### Calculated mean nearest-neighbour distance and surface energy of films that contain cadmium

Here I report calculated mean nearest-neighbour distance and surface energy for 11 films that contain cadmium. All values come from MACE-MPA-0 calculations carried out in MACE.

```
crystal          crystal structure   film  mean nearest-neighbour distance (Å)  surface energy (J/m²)
CdPbTe2(10-10)                R-3m  5.2 Å                                 2.90                    0.2
Ba3Cd2As4(010)                C2/m  7.0 Å                                 2.83                    0.6
CdTe(10-10)               wurtzite  8.1 Å                                 2.81                    0.1
ZnCdHgTe3(010)                Imm2  9.2 Å                                 2.74                    0.1
MgZnCd2Te4(010)                 Cm  4.6 Å                                 2.70                    0.2
Cd5Se2S3(11-20)                R3m  6.4 Å                                 2.55                    0.3
ZnCd2SeS2(100)               I-4m2  8.1 Å                                 2.45                    0.3
CdO(110)               zinc blende  7.2 Å                                 2.17                    0.7
Zn3CdO4(11-20)                P3m1  8.4 Å                                 1.98                    0.7
AlInCdO4(11-20)                R3m  5.0 Å                                 1.96                    0.9
CdAs2O6(11-20)               P-31m  4.9 Å                                 1.82                    0.7
```

The mean nearest-neighbour distance ranges from 1.82 Å for CdAs2O6(11-20) to 2.90 Å for CdPbTe2(10-10). As a rule, though not without exceptions, the crystals with a higher surface energy are those whose mean nearest-neighbour distance is smaller. An exception is found for Ba3Cd2As4(010) and MgZnCd2Te4(010): the surface energy of Ba3Cd2As4(010) is higher (0.6 J/m² against 0.2 J/m²), yet its mean nearest-neighbour distance is larger (2.83 Å against 2.70 Å). Likewise, the surface energy of CdPbTe2(10-10) (0.2 J/m²) is higher than that of CdTe(10-10) (0.1 J/m²), while the mean nearest-neighbour distance of CdPbTe2(10-10) (2.90 Å) is larger than that of CdTe(10-10) (2.81 Å).